This exercise uses calculated data for 7 crystals that contain silicon. The table gives band gaps, obtained with PW91 in PySCF 2.15.1. The crystal structures were relaxed beforehand with PBE. The mean atomic masses require no calculation. They are taken from the formulas.

```
crystal,structure,mean atomic mass (u),band gap (eV)
Si3N4,P6_3/m,20.0,4.183
SiC,P6_3mc,20.0,2.135
SiSn3O8,C2/m,42.7,0.900
SiGe,Pmma,50.4,0.400
TaWMo2Si4Ge4,Imm2,80.0,0.000
Si5C,P31m,25.4,0.000
SiGe,NiAs type,50.4,0.000
```

Some crystals here contain germanium, namely 3 of them. Their band gap averages 0.133 eV. The rest average 1.804 eV. Compare any two crystals in the table. In most cases, the one with the larger band gap has the lower mean atomic mass. SiGe (Pmma) and Si5C run against this tendency. Although SiGe (Pmma) has the larger band gap (0.400 eV, compared with 0.000 eV for Si5C), its mean atomic mass of 50.4 u is higher than the 25.4 u of Si5C.

We note that PW91 usually underestimates band gaps compared with measurement.